Computed maximum zone-centre phonon frequency without LO shift, c-axis Drude plasma energy and basal-plane phonon-limited resistivity at 300 K of crystals that contain nitrogen

Listed below are the maximum zone-centre phonon frequency without LO shift, c-axis Drude plasma energy and basal-plane phonon-limited resistivity at 300 K of 11 crystals that contain nitrogen. The values were calculated with the unnamed plane-wave code at the PBEsol level.

```
crystal   structure  max. phonon at Γ, no LO shift (cm⁻¹)  c-axis Drude plasma energy (eV)  basal-plane phonon-limited resistivity at 300 K (μΩ cm)
Zr2TaC2N      P-3m1                                643.51                             5.14                                                    16.19
Ti2CN          R-3m                                712.75                             6.21                                                    11.92
Ti3C2N        P-3m1                                696.71                             4.38                                                    10.82
ZrTaN2        P-6m2                                662.54                             5.82                                                    29.54
TaMo2CN2       P3m1                                704.14                             3.31                                                    27.32
ZrHf2CN2      P-3m1                                623.34                             7.06                                                    13.21
LaZrN2         R-3m                                534.73                             5.48                                                    15.57
HfTaCN         P3m1                                659.77                             4.99                                                    32.28
TiNbN          P3m1                                570.58                             2.71                                                    42.51
ZrTiN2        P-6m2                                680.23                             5.91                                                    23.73
Nb2MoCN2       P3m1                                698.14                             1.59                                                    24.13
```

The maximum zone-centre phonon frequency without LO shift and the basal-plane phonon-limited resistivity at 300 K of the listed crystals do not appear to be correlated in any clear way.